Computed Fermi velocity and density of states near the Fermi level across crystals with the wurtzite structure

Listed are 7 crystals with the wurtzite structure together with their Fermi velocity and density of states near the Fermi level. The numbers come from calculations with PBEsol, run in FLEUR MaX-R8.1. Keep in mind that the mean atomic mass is simply worked out from the formula and is not an output of the calculations.

```
crystal  mean atomic mass (u)  mean Fermi velocity (×10⁵ m/s)  DOS within 0.2 eV of the Fermi level (states/eV per atom)
ZrAs                    83.07                           1.632                                                        1.7
ScTe                    86.28                           1.575                                                        1.7
CoAs                    66.93                           2.094                                                        0.9
WN                      98.92                           4.018                                                        0.7
VN                      32.47                           2.307                                                        0.5
PtSi                   111.58                           9.376                                                        0.3
NbN                     53.46                           3.339                                                        0.3
```

- Among these crystals, 3 contain nitrogen. Their mean density of states near the Fermi level is 0.5 states/eV per atom, while the rest have a mean density of states near the Fermi level of 1.1 states/eV per atom.
- As a rough rule in this set, the higher the Fermi velocity, the lower the density of states near the Fermi level, with some pairs breaking the pattern.
- A case that breaks the pattern is WN. Its Fermi velocity of 4.018 ×10⁵ m/s is higher than the 2.307 ×10⁵ m/s of VN, and yet its density of states near the Fermi level, at 0.7 states/eV per atom, is higher than the 0.5 states/eV per atom of VN.